Crystals that contain silicon: minimum direct gaps

The minimum direct gaps given here for 14 crystals that contain silicon are computed values. They come from TASK calculations carried out with VASP. Structural relaxation was done separately, using r2SCAN. The mean atomic mass is not a calculated result. It follows directly from the chemical formula.

| crystal | structure | mean atomic mass (u) | minimum direct gap (eV) |
|---|---|---|---|
| CuSiBiS | R3m | 83.17 | 1.2 |
| Cu2SiSe3 | Cc | 65.35 | 1.2 |
| Cu4SiGeS6 | P1 | 45.60 | 1.1 |
| Zn3Si2GeP6 | C2 | 42.57 | 1.4 |
| Si7Sn | Amm2 | 39.41 | 0.8 |
| ZnSiP2 | I-42d | 38.85 | 2.0 |
| ZnGa2SiN4 | I-42m | 36.12 | 3.7 |
| Si7Ge | Amm2 | 33.65 | 1.1 |
| Mg3Si2GeP6 | C2 | 32.30 | 1.4 |
| SiS2 | P3_221 | 30.74 | 3.7 |
| ZnSiO3 | R-3 | 28.29 | 6.1 |
| Li4SiGeS6 | P1 | 26.74 | 3.7 |
| SiO2 | C222_1 | 20.03 | 8.8 |
| SiO2 | Fd-3m | 20.03 | 8.4 |

The minimum direct gap generally decreases with increasing mean atomic mass. This holds for most, though not necessarily all, of the crystals. Compare Zn3Si2GeP6 with Si7Ge. The mean atomic mass is 42.57 u for Zn3Si2GeP6 and 33.65 u for Si7Ge. The minimum direct gap, however, is 1.4 eV for Zn3Si2GeP6 and 1.1 eV for Si7Ge, so that of Zn3Si2GeP6 is larger. CuSiBiS and Si7Sn likewise depart from the tendency. Of the two, CuSiBiS has the higher mean atomic mass (83.17 u against 39.41 u). Its minimum direct gap (1.2 eV) is still larger than that of Si7Sn (0.8 eV). Splitting the table helps here. The 3 crystals that contain oxygen average 7.8 eV in minimum direct gap, and the rest average 1.9 eV.